### Table: distance to the site's neighbours and change in volume per atom of point defects in crystals that contain selenium

Below are the distance to the site's neighbours and change in volume per atom of 13 point defects in crystals that contain selenium. None of these values is measured: each was calculated with SevenNet-l3i5, using SevenNet 0.13.0.

```
crystal     crystal structure                      defect  mean distance to neighbours (Å)  change in volume (%)
Zn2InCuSe4              I-42m  Ni-doped, cell of 32 atoms                            2.353                 -0.53
BeCu2GeSe4              I-42m  As-doped, cell of 32 atoms                            2.371                 -0.07
MgCd2SeS2                P3m1                     6.25% P                            2.544                  0.47
Li2Se            antifluorite  As-doped, cell of 48 atoms                            2.594                  0.61
Cr2CdSe4               spinel                    12.5% Ti                            2.604                  0.93
GaCdSbSe                  R3m   S-doped, cell of 52 atoms                            2.605                 -0.83
ZnCd5Te5Se               P3m1  As-doped, cell of 36 atoms                            2.617                 -1.03
Cu2HgSnSe4              I-42m  In-doped, cell of 40 atoms                            2.647                 -0.07
MgSn2Se2S               P-3m1   N-doped, cell of 24 atoms                            2.830                 -0.15
ZnCd2TeSe2               P3m1                      25% Bi                            2.965                  4.51
Sn4PbSe5               I4/mmm                      20% As                            2.978                 -2.14
Pb4Se3S                P4/mmm  As-doped, cell of 32 atoms                            3.047                 -0.59
Pb2TeSe                  C2/m  Sb-doped, cell of 36 atoms                            3.102                  0.13
```

The largest distance to the site's neighbours here is that of Sb-doped Pb2TeSe, 3.102 Å, and the smallest is found for Ni-doped Zn2InCuSe4, 2.353 Å. For this set of crystals, the distance to the site's neighbours neither rises nor falls consistently with the change in volume per atom. The mean distance to the site's neighbours is 3.042 Å among the 3 crystals that contain lead and 2.613 Å among the remainder.